**Table of densities of states near the Fermi level for crystals that contain copper**

Listed below are 18 crystals that contain copper with their densities of states near the Fermi level, as obtained from LDA calculations in VASP. Lattice parameters and atomic positions come from an earlier relaxation with PBEsol. Mean atomic mass: obtained from the formula, not computed.

| crystal | mean atomic mass (u) | DOS within 0.2 eV of the Fermi level (states/eV per atom) |
|---|---|---|
| SrNiCuAs2 (I-4m2) | 71.94 | 0.38 |
| KScCuO3 (Imm2) | 32.60 | 0.17 |
| BaCu2As2 (I4/mmm) | 82.85 | 0.46 |
| TiCu (P4/nmm) | 55.71 | 0.61 |
| RbNaCuBr4 (I-4m2) | 70.23 | 0.44 |
| KVCuN2 (P-4m2) | 36.32 | 0.48 |
| Al2CuAu (P2_1/m) | 78.62 | 0.24 |
| CuIr (P4/mmm) | 127.88 | 1.49 |
| Cu6Au (R-3m) | 82.61 | 0.30 |
| Al3Cu (C2/m) | 36.12 | 0.35 |
| MgAl2Cu (Cmcm) | 35.45 | 0.27 |
| CoNi2Cu2 (R3m) | 60.68 | 0.97 |
| Mn3Zn4Cu (Cmmm) | 61.23 | 0.73 |
| CuSn4 (Ccce) | 107.68 | 0.43 |
| Co5Cu (P-62m) | 59.70 | 0.82 |
| CuSnO3 (R32) | 46.05 | 0.54 |
| Cd4CuAs3 (P-6m2) | 92.24 | 0.34 |
| Al5CoCu (Cm) | 36.77 | 0.44 |

No clear relation between density of states near the Fermi level and mean atomic mass is seen in this table. Across the table, the density of states near the Fermi level ranges from 0.17 states/eV per atom for KScCuO3 to 1.49 states/eV per atom for CuIr.